We calculate the minimum direct gap, electron affinity and ionisation energy of 12 sheets that contain antimony with LDA in GPAW and collect the values in the table below. We take the crystal structures from an earlier relaxation with PBE+D3(BJ).

```
crystal	form	minimum direct gap (eV)	electron affinity (eV)	ionisation energy (eV)
BiSbTeSe2	turned 180°, Se over Te	0.58	5.032	5.564
SbAsTe2Se	single layer	0.86	4.439	5.118
BiSbSe2I2	single layer	1.48	4.498	5.939
BiSbS3	parallel, S over S	0.88	5.350	6.027
Sb4Se3S3	3 layers	0.26	5.087	5.305
Sb4Te5Se	2 layers	0.45	4.416	4.806
BiSb3Te5Se	single layer	0.93	4.621	5.223
AgSbBr4	single layer	1.30	4.907	6.210
BiSbTe3	turned 180°, Te over a deeper Te	0.52	4.619	5.072
Sb2SeSI2	2 layers	1.35	4.646	5.967
Bi2Sb4Te9	2 layers	0.47	4.388	4.816
BiSbI6	2 layers	2.06	4.333	6.361
```

In most pairs of crystals, the one with the larger minimum direct gap also has the higher ionisation energy. Compare BiSbTe3 with Sb4Se3S3: BiSbTe3 has the larger minimum direct gap (0.52 eV versus 0.26 eV) but the lower ionisation energy (5.072 eV versus 5.305 eV). The minimum direct gap peaks at 2.06 eV for BiSbI6 and bottoms out at 0.26 eV for Sb4Se3S3.